We begin with a table of 14 crystals of four elements and their effective hole mass and density. The values come from calculations with PBE+D3(BJ), carried out in GPAW.

| crystal | structure | hole mass (mₑ) | density (g/cm³) |
|---|---|---|---|
| Al8Te3Se3S2 | Pm | 0.3 | 3.611 |
| Ca2CdSnF8 | P4mm | 3.2 | 4.287 |
| ZrSnSeS3 | P3m1 | 0.3 | 4.668 |
| ZrHf2TiS8 | P2/m | 0.6 | 5.013 |
| Ga6Te2Se3S | P321 | 0.2 | 5.030 |
| MgZn2CdO4 | Amm2 | 0.5 | 5.054 |
| ZnBeTeSe | P3m1 | 0.3 | 5.270 |
| Al2Tl2Se3S | P3m1 | 0.2 | 5.806 |
| Mo4TeSe2S5 | Pm | 0.9 | 6.159 |
| ScSb3Te4Se2 | Pm | 0.1 | 6.178 |
| Mo2TeSeS2 | P3m1 | 1.0 | 6.619 |
| Bi3SbTe3Se3 | Pm | 0.1 | 7.522 |
| WMoTeSe3 | P3m1 | 1.4 | 8.605 |
| W3MoTe2Se6 | Pm | 1.0 | 8.847 |

For these crystals the effective hole mass does not follow the density in any clear way. If we take the 11 crystals that contain selenium, their mean effective hole mass is 0.5 mₑ. For the remaining crystals it is 1.4 mₑ.